**Calculated minimum direct gap, surface energy and electron affinity of films that contain tellurium**

The table lists the minimum direct gap, surface energy and electron affinity of 7 films that contain tellurium. All values were calculated with PBE in GPAW.

```
crystal            crystal structure   film  minimum direct gap (eV)  surface energy (J/m²)  electron affinity (eV)
InAuTe2(11-20)                  P3m1  4.6 Å                      1.9                    0.1                    3.78
GaTlTeSe(100)                 P4/mbm  8.5 Å                      1.0                    0.1                    4.68
HgCdTe2(11-20)                  P3m1  9.4 Å                      1.1                    0.1                    4.12
Ge2SnTeSe2(11-20)               P3m1  4.1 Å                      1.2                    0.2                    3.88
MgPbTeSe(11-20)                  R3m  4.3 Å                      2.2                    0.2                    3.29
Mg3Te2Se(10-10)               P6_3mc  7.8 Å                      2.3                    0.3                    3.44
MgTe(11-20)                 wurtzite  6.9 Å                      2.7                    0.3                    3.12
```

MgTe(11-20) has the largest minimum direct gap, with 2.7 eV. GaTlTeSe(100) has the smallest, with 1.0 eV. The minimum direct gap and the electron affinity tend to move in opposite directions. There may be exceptions.

An exception is Mg3Te2Se(10-10). Its minimum direct gap of 2.3 eV is larger than the 2.2 eV of MgPbTeSe(11-20). Its electron affinity of 3.44 eV is larger than the 3.29 eV of MgPbTeSe(11-20). Group the crystals by whether they contain magnesium. There are 3 that do, with a mean minimum direct gap of 2.4 eV. The others have a mean minimum direct gap of 1.3 eV.